For this table we took 6 crystals that contain oxygen and ran PBE calculations in CP2K to get their effective electron mass and minimum direct gap. The structures we used had already been relaxed with PBEsol, a different method from the one used here. The mean atomic mass in the table was not a calculated result. It followed directly from the formula.

\begin{tabular}{lrrrr}
\hline
crystal & structure & electron mass (mₑ) & minimum direct gap (eV) & mean atomic mass (u) \\
\hline
KLaZr2O6 & I-42m & 2.0 & 3.7 & 45.64 \\
NaAgH2O2 & P2\_12\_12 & 1.7 & 2.2 & 27.48 \\
SrZrO3 & Pnma & 0.7 & 3.8 & 45.37 \\
LaSO & Cmce & 0.6 & 2.0 & 62.32 \\
Zn2AlIn3O8 & R-3m & 0.2 & 1.7 & 45.01 \\
ZnIn4CdO8 & F-43m & 0.2 & 1.2 & 54.65 \\
\hline
\end{tabular}

There was a rough trend: a larger effective electron mass tended to come with a larger minimum direct gap. Take KLaZr2O6 and SrZrO3. KLaZr2O6 had a larger effective electron mass (2.0 mₑ vs. 0.7 mₑ) but a smaller minimum direct gap (3.7 eV vs. 3.8 eV), which went against the trend. SrZrO3 stood out with the largest minimum direct gap of the set, 3.8 eV, and ZnIn4CdO8 with the smallest minimum direct gap, 1.2 eV.